Table of transverse speed of sound and volume per atom for crystals of two elements

Calculated values of the transverse speed of sound and volume per atom for 11 crystals of two elements are collected in the table. The calculations used PBEsol in Quantum ESPRESSO.

\begin{tabular}{lrrr}
\hline
crystal & structure & transverse speed of sound (km/s) & volume per atom (Å³) \\
\hline
In2Ge & antifluorite & 0.80 & 25.6 \\
LiAu3 & Cu3Au type & 1.51 & 15.8 \\
BaLi & CsCl type & 1.56 & 40.6 \\
SnO & rock salt & 1.83 & 15.9 \\
ZrPt & Cmcm & 2.14 & 18.6 \\
LaIr2 & cubic Laves & 2.17 & 18.6 \\
Al2Se3 & R-3c & 2.95 & 20.4 \\
FeRh & CsCl type & 2.99 & 13.1 \\
HfO2 & Pca2\_1 & 3.34 & 11.0 \\
CrN & rock salt & 3.83 & 8.3 \\
RhRu3 & Cu3Au type & 4.18 & 13.4 \\
\hline
\end{tabular}

Looking at the transverse speed of sound column, the highest value belongs to RhRu3 (4.18 km/s) and the lowest to In2Ge (0.80 km/s). A higher transverse speed of sound mostly goes with a smaller volume per atom in this table. Against this tendency, Al2Se3 has a higher transverse speed of sound than LiAu3 (2.95 km/s against 1.51 km/s) and still a larger volume per atom (20.4 Å³ against 15.8 Å³).